**Properties of crystals of four elements: elastic constant C13 and Debye temperature**

Listed here are elastic constant C13 and Debye temperature for 9 crystals of four elements. The values were obtained from calculations with optB88-vdW in CP2K.

| crystal | structure | C13 (GPa) | elastic Debye temperature (K) |
|---|---|---|---|
| CsRbICl | P4mm | 4 | 113.4 |
| SnPbTeS | P4/mmm | 9 | 211.1 |
| AlGaInSb3 | P3m1 | 21 | 228.4 |
| HgSiBiN | P3m1 | 25 | 126.5 |
| AlGaInAs3 | P3m1 | 28 | 295.6 |
| AlIn2Sb2P | I-4m2 | 35 | 240.2 |
| AlGa2As2P | I-4m2 | 46 | 373.6 |
| HgSiPN | P3m1 | 50 | 319.7 |
| ZrHfCN | P3m1 | 96 | 552.6 |

At the top of the range in elastic constant C13 stands ZrHfCN with 96 GPa. At the bottom stands CsRbICl with 4 GPa. Crystals with a higher Debye temperature mostly have a higher elastic constant C13 as well. Not all crystals follow this pattern. For SnPbTeS, the Debye temperature is 211.1 K and thus higher than the 126.5 K of HgSiBiN, while the elastic constant C13 of SnPbTeS (9 GPa) is lower than that of HgSiBiN (25 GPa).